## Substitution energy and gap between filled and empty levels for a set of point defects in crystals that contain sulfur

Listed are 6 point defects in crystals that contain sulfur and their substitution energy and gap between filled and empty levels. The calculations used LDA and were carried out in the unnamed plane-wave code.

| crystal | crystal structure | defect | substitution energy (eV) | gap between filled and empty levels (eV) |
|---|---|---|---|---|
| GeSnSeS3 | C2/m | Cl-doped, cell of 24 atoms | −1.09 | 0.0 |
| MgSnTeS | R3m | Se-doped, cell of 52 atoms | 0.30 | 0.1 |
| InPS4 | I-4 | Sn-doped, cell of 30 atoms | 1.46 | 0.0 |
| W2Se3S | P3m1 | Te-doped, cell of 24 atoms | 0.89 | 0.7 |
| Li3PSeS3 | Cm | Cl-doped, cell of 64 atoms | −0.65 | 0.5 |
| TaAu3Te2S2 | Cmm2 | Nb-doped, −0.8% biaxial strain in the (010) plane, cell of 32 atoms | −0.20 | 0.6 |

The substitution energy and the gap between filled and empty levels show no clear relation in this table.

Each defect is neutral, and its energy assumes that atoms are exchanged with the pure elements.